Using the unnamed code, the elastic constant C12, elastic constant C11 and volume per atom of 10 crystals of space group P-43m were calculated with PBEsol. The results are set out in the table below.

| crystal | C12 (GPa) | C11 (GPa) | volume per atom (Å³) |
|---|---|---|---|
| TaCu3Se4 | 16.94 | 85 | 21.885 |
| Cu4SO | 97.27 | 106 | 15.528 |
| Hg3PbTe4 | 33.44 | 43 | 37.458 |
| Ga4PN3 | 111.90 | 216 | 13.341 |
| Al4SbAs3 | 49.94 | 99 | 24.341 |
| ZnCd3Se4 | 47.93 | 69 | 26.561 |
| Zn3BeS4 | 65.86 | 117 | 17.848 |
| Zr4PdPt3Ge4 | 123.48 | 217 | 19.133 |
| FeCu3S4 | 24.88 | 86 | 18.142 |
| Al4Sb3As | 43.06 | 86 | 27.497 |

Looking down the column for volume per atom, we find the largest value for Hg3PbTe4 (37.458 Å³) and the smallest for Ga4PN3 (13.341 Å³). On the whole, the volume per atom is smaller where the elastic constant C11 is higher, though the tendency is not without exceptions.

Not every pair fits, however. For Zr4PdPt3Ge4 and Cu4SO the elastic constant C11 is 217 GPa and 106 GPa, and the volume per atom is 19.133 Å³ and 15.528 Å³, so the higher elastic constant C11 here goes with the larger volume per atom. The mean volume per atom is 17.173 Å³ for the 3 crystals that contain sulfur and 24.317 Å³ for the rest of the table.